Aluminium interstitials compared by maximum gap near the Fermi level, defect formation energy and maximum shift of a host atom

For 6 aluminium interstitials, the maximum gap near the Fermi level, defect formation energy and maximum shift of a host atom were calculated in VASP 6.6.1 at the r2SCAN level and are listed below.

```json
[
  {"crystal": "AlAs", "crystal structure": "wurtzite", "defect": "Al interstitial, cell of 49 atoms", "max. gap near the Fermi level (eV)": 1.127, "defect formation energy (eV)": 5.0, "max. shift of a host atom (Å)": 0.11},
  {"crystal": "Al3As2P", "crystal structure": "I-4m2", "defect": "Al interstitial, cell of 31 atoms", "max. gap near the Fermi level (eV)": 1.533, "defect formation energy (eV)": 4.3, "max. shift of a host atom (Å)": 0.16},
  {"crystal": "AlP", "crystal structure": "wurtzite", "defect": "Al interstitial, cell of 37 atoms", "max. gap near the Fermi level (eV)": 0.766, "defect formation energy (eV)": 3.8, "max. shift of a host atom (Å)": 0.08},
  {"crystal": "Al5SbAs3P", "crystal structure": "Cm", "defect": "Al interstitial, cell of 31 atoms", "max. gap near the Fermi level (eV)": 0.315, "defect formation energy (eV)": 3.5, "max. shift of a host atom (Å)": 0.21},
  {"crystal": "AlGaIn2P4", "crystal structure": "P3m1", "defect": "Al interstitial, cell of 33 atoms", "max. gap near the Fermi level (eV)": 0.232, "defect formation energy (eV)": 2.9, "max. shift of a host atom (Å)": 0.08},
  {"crystal": "AlIn2Sb3", "crystal structure": "P3m1", "defect": "Al interstitial, cell of 25 atoms", "max. gap near the Fermi level (eV)": 0.304, "defect formation energy (eV)": 2.2, "max. shift of a host atom (Å)": 0.25}
]
```

At the top of the maximum gap near the Fermi level range sits the Al interstitial in Al3As2P with 1.533 eV. At the bottom is the Al interstitial in AlGaIn2P4 with 0.232 eV. Maximum gap near the Fermi level and defect formation energy tend to rise together here, with some exceptions.

Against the tendency, the Al interstitial in Al3As2P shows a larger maximum gap near the Fermi level than the Al interstitial in AlAs (1.533 eV vs. 1.127 eV), while its defect formation energy is lower (4.3 eV vs. 5.0 eV). For the 3 entries that contain arsenic, the mean maximum gap near the Fermi level comes to 0.992 eV. For the rest it is 0.434 eV. Energies are for neutral defects, with the pure elements as the source and sink of atoms.